The mean nearest-neighbour distance, minimum direct gap and surface energy of films with (001) faces that contain sulfur

Here the calculated mean nearest-neighbour distance, minimum direct gap and surface energy are shown for 8 films with (001) faces that contain sulfur. The values come from PBE calculations carried out in Quantum ESPRESSO.

```
crystal,crystal structure,film,mean nearest-neighbour distance (Å),minimum direct gap (eV),surface energy (J/m²)
WSBr(001),F-43m,5.0 Å,2.49,0.3,0.27
Co2SbAsS2(001),P2_1,17.2 Å,2.30,0.4,0.84
OsS2(001),Pa-3,8.5 Å,2.26,0.5,1.34
SnS2(001),Fd-3m,10.6 Å,2.55,0.9,0.29
BiS2(001),C2/m,13.2 Å,2.42,1.4,0.09
Hf2S3O(001),P2_1,13.1 Å,2.25,1.8,0.67
BaAg2SnS4(001),I222,4.2 Å,2.52,1.9,0.25
ZrSO(001),P2_13,5.7 Å,2.12,2.5,1.08
```

The mean nearest-neighbour distance mostly runs against the surface energy, so that a higher surface energy tends to come with a smaller mean nearest-neighbour distance. BiS2(001) and SnS2(001) are one counterexample. The surface energy of SnS2(001) (0.29 J/m²) is higher than that of BiS2(001) (0.09 J/m²), but the mean nearest-neighbour distance of SnS2(001) (2.55 Å) is larger than that of BiS2(001) (2.42 Å). The highest surface energy in the table belongs to OsS2(001) (1.34 J/m²), and the lowest to BiS2(001) (0.09 J/m²).